## Results for gallium-doped crystals that contain oxygen: substitution energy, change in volume per atom, distance to the site's neighbours and maximum atomic spin moment

Below are calculated values for 10 gallium-doped crystals that contain oxygen. The table gives the substitution energy, change in volume per atom, distance to the site's neighbours and maximum atomic spin moment, computed with PBE in VASP.

| crystal | crystal structure | defect | substitution energy (eV) | change in volume (%) | mean distance to neighbours (Å) | max. spin moment of an atom (μB) |
|---|---|---|---|---|---|---|
| ZrMnO3 | R3c | Ga-doped, cell of 40 atoms | 1.4 | −0.464 | 2.08 | 4.34 |
| NiWO4 | P2/c | Ga-doped, cell of 24 atoms | −1.8 | 0.275 | 2.02 | 1.42 |
| MgSn2O3 | P2_1/m | Ga-doped, cell of 24 atoms | 2.8 | −1.746 | 2.07 | 0.28 |
| TiSnO4 | I-4m2 | Ga-doped, cell of 30 atoms | 1.2 | −1.418 | 2.10 | 0.24 |
| SiO2 | P3_221 | Ga-doped, cell of 27 atoms | 5.6 | 3.615 | 1.83 | 0.15 |
| Si2SnO6 | C2 | Ga-doped, cell of 36 atoms | 1.1 | −0.697 | 1.85 | 0.13 |
| SiGeO4 | Pnc2 | Ga-doped, cell of 24 atoms | 1.1 | 1.348 | 1.97 | 0.13 |
| Zr2SiSnO8 | I-4m2 | Ga-doped, cell of 48 atoms | 5.3 | 1.372 | 1.85 | 0.09 |
| TiO2 | Fd-3m | Ga-doped, cell of 24 atoms | 6.2 | 0.285 | 1.84 | 0.09 |
| LaTi2TaO8 | I-4m2 | Ga-doped, cell of 36 atoms | 5.8 | −0.316 | 1.88 | 0.08 |

At the top of the range in distance to the site's neighbours is Ga-doped TiSnO4, with 2.10 Å. At the bottom is Ga-doped SiO2, with 1.83 Å. The distance to the site's neighbours and the change in volume per atom tend to move in opposite directions. A larger distance to the site's neighbours usually comes with a smaller change in volume per atom. Ga-doped NiWO4 and Ga-doped Si2SnO6 go against this. Ga-doped NiWO4 has a larger distance to the site's neighbours (2.02 Å against 1.85 Å), yet its change in volume per atom is larger (0.275 % against −0.697 %). The mean distance to the site's neighbours is 1.88 Å for the 4 crystals that contain silicon, and 2.00 Å for the others. The distance to the site's neighbours of Ga-doped SiO2 is 1.83 Å, close to the 1.84 Å of Ga-doped TiO2. The change in volume per atom, however, is 3.615 % for Ga-doped SiO2 and 0.285 % for Ga-doped TiO2.

The defects are neutral. Their energies are for atoms exchanged with the pure elements.